# Computed c-axis phonon-limited resistivity at 300 K and mean nearest-neighbour distance of crystals that contain molybdenum

For 15 crystals that contain molybdenum, c-axis phonon-limited resistivity at 300 K and mean nearest-neighbour distance were computed with r2SCAN, using the unnamed code, and are collected below. For reference, the mean atomic mass is read off the formula rather than calculated.

\begin{tabular}{lrrr}
\hline
crystal & c-axis phonon-limited resistivity at 300 K (μΩ cm) & mean atomic mass (u) & mean nearest-neighbour distance (Å) \\
\hline
Nb4MoCN4 (P3m1) & 852 & 53.56 & 2.202 \\
TiAlMo2C2 (P6\_3/mmc) & 101 & 48.46 & 2.231 \\
TaAlMoC (P6\_3mc) & 55 & 78.97 & 2.292 \\
GaMo2C (R3m) & 43 & 68.41 & 2.269 \\
Ti2AlMo (P4/mmm) & 40 & 54.67 & 2.730 \\
TaReMoP3 (P-6) & 24 & 92.67 & 2.455 \\
Al2W5Mo (P-4m2) & 21 & 133.64 & 2.554 \\
Mo2SbAs (P-6m2) & 18 & 97.15 & 2.601 \\
TiMoN (P3m1) & 17 & 52.61 & 2.080 \\
TiMo2 (CdI2 type) & 16 & 79.92 & 2.693 \\
Ta3Mo2 (I4/mmm) & 13 & 146.95 & 2.767 \\
MoP (WC type) & 9 & 63.46 & 2.453 \\
Nb2Mo (P-3m1) & 9 & 93.92 & 2.775 \\
Rh2WMo (P4/mmm) & 8 & 121.40 & 2.731 \\
Nb2Mo3 (I4/mmm) & 6 & 94.73 & 2.749 \\
\hline
\end{tabular}

At the top of the range sits Nb4MoCN4, with a c-axis phonon-limited resistivity at 300 K of 852 μΩ cm. Nb2Mo3 is at the bottom with 6 μΩ cm. There is a general tendency for a higher c-axis phonon-limited resistivity at 300 K to come with a smaller mean nearest-neighbour distance. Compared with MoP, Ti2AlMo has a higher c-axis phonon-limited resistivity at 300 K, 40 μΩ cm against 9 μΩ cm, and nevertheless a larger mean nearest-neighbour distance, 2.730 Å against 2.453 Å. A further pair goes against the trend as well. Compared with TiMoN, TaAlMoC has the higher c-axis phonon-limited resistivity at 300 K, 55 μΩ cm against 17 μΩ cm, but its mean nearest-neighbour distance, at 2.292 Å, is larger than the 2.080 Å of TiMoN. Among the 3 crystals that contain niobium, the mean c-axis phonon-limited resistivity at 300 K comes to 289 μΩ cm, while the others have a mean of 30 μΩ cm.